Calculated formation energy, Debye temperature and shear modulus of crystals that contain oxygen

We calculate the formation energy, Debye temperature and shear modulus of 21 crystals that contain oxygen. We use SevenNet-l3i5 and run the calculations in SevenNet 0.13.0. The table below shows the results.

```
crystal     structure  formation energy (eV/atom)  elastic Debye temperature (K)  shear modulus (GPa)
Ca2BiSbO6        C2/m                       -2.04                         396.48                 48.8
Zn2GeSnO6          R3                       -1.50                         528.68                 79.1
RbAlSiO4         P6_3                       -2.79                         470.34                 39.4
GaCuO2           P3m1                       -1.04                         288.54                 21.7
ZrHfTiGeO8         P2                       -2.83                         405.69                 44.5
Sc2AsPO8        I-4m2                       -2.56                         617.11                 68.5
ScNbO4           Cmmm                       -2.96                         609.72                 81.1
Sr2NbRuO6      P4/mmm                       -2.32                         477.68                 67.1
Al3GaPb2O8         P1                       -2.29                         334.81                 34.0
B3SbO6             C2                       -2.15                         424.93                 30.2
Sr3Zr2SnO9     P4/mmm                       -2.86                         542.52                 86.4
Al4AgAu3O8       Imm2                       -1.92                         405.00                 63.2
SiGeP2O          P2_1                       -0.59                         316.66                 21.1
LiLaTi2O6      P4/mmm                       -3.01                         604.41                 81.2
NbBiO4           Cmmm                       -1.93                         378.60                 53.3
Hf2SiGeO8         I-4                       -2.85                         518.02                 90.1
Ca5Se4O        I4/mmm                       -2.07                         322.02                 28.9
SrSb2O6         P-31m                       -1.92                         391.42                 44.4
LaTa2CuO7       I-4m2                       -2.65                         374.03                 54.1
Ga3InO6            R3                       -1.73                         507.92                 73.2
Mg3ScGaO6         R3m                       -2.67                         581.47                 57.2
```

The table shows a trend. The Debye temperature is usually higher in crystals whose shear modulus is higher. An exception is Hf2SiGeO8 against Sc2AsPO8: Hf2SiGeO8 has the higher shear modulus of the two (90.1 GPa against 68.5 GPa), yet its Debye temperature of 518.02 K is lower than that of Sc2AsPO8 (617.11 K). The Debye temperature of Sc2AsPO8 is 617.11 K. This is the highest value here. The lowest value belongs to GaCuO2, at 288.54 K.